# Results for point defects in crystals that contain niobium: density of states near the Fermi level, substitution energy, change in volume per atom and distance to the site's neighbours

The table below lists the density of states near the Fermi level, substitution energy, change in volume per atom and distance to the site's neighbours I have calculated so far for 9 point defects in crystals that contain niobium, using PBEsol in Quantum ESPRESSO.

| crystal | crystal structure | defect | DOS within 0.4 eV of the Fermi level (states/eV per atom) | substitution energy (eV) | change in volume (%) | mean distance to neighbours (Å) |
|---|---|---|---|---|---|---|
| NbRuO4 | Cmmm | Cl-doped, cell of 24 atoms | 0.553 | 2.2 | 2.80 | 2.428 |
| Ti4NbN5 | C2/m | C-doped, cell of 30 atoms | 0.409 | 1.6 | 0.42 | 2.110 |
| Nb4CoP | P4/mcc | B-doped, cell of 24 atoms | 0.889 | 1.2 | -1.53 | 2.509 |
| NbAl2Ru | I-4m2 | Cu-doped, cell of 32 atoms | 0.551 | 1.1 | 0.13 | 2.759 |
| NbCo2 | cubic Laves | Au-doped, cell of 24 atoms | 1.482 | 1.0 | 2.83 | 2.467 |
| Nb3Ir | Pm-3n | W-doped, cell of 32 atoms | 0.773 | 0.5 | -0.38 | 2.953 |
| Nb3In | Pm-3n | Hg-doped, cell of 32 atoms | 1.291 | 0.3 | -0.19 | 2.937 |
| NbW2 | cubic Laves | Y-doped, cell of 24 atoms | 0.843 | -0.1 | 1.55 | 3.156 |
| Sr2TiNbO6 | I4/m | La-doped, cell of 30 atoms | 0.248 | -0.1 | 0.21 | 2.774 |

The values of density of states near the Fermi level do not follow the distance to the site's neighbours in any obvious way. I find the highest density of states near the Fermi level for Au-doped NbCo2, at 1.482 states/eV per atom, and the lowest density of states near the Fermi level for La-doped Sr2TiNbO6, at 0.248 states/eV per atom.

All defects I consider are neutral. Their energies refer to atoms exchanged with the pure elements.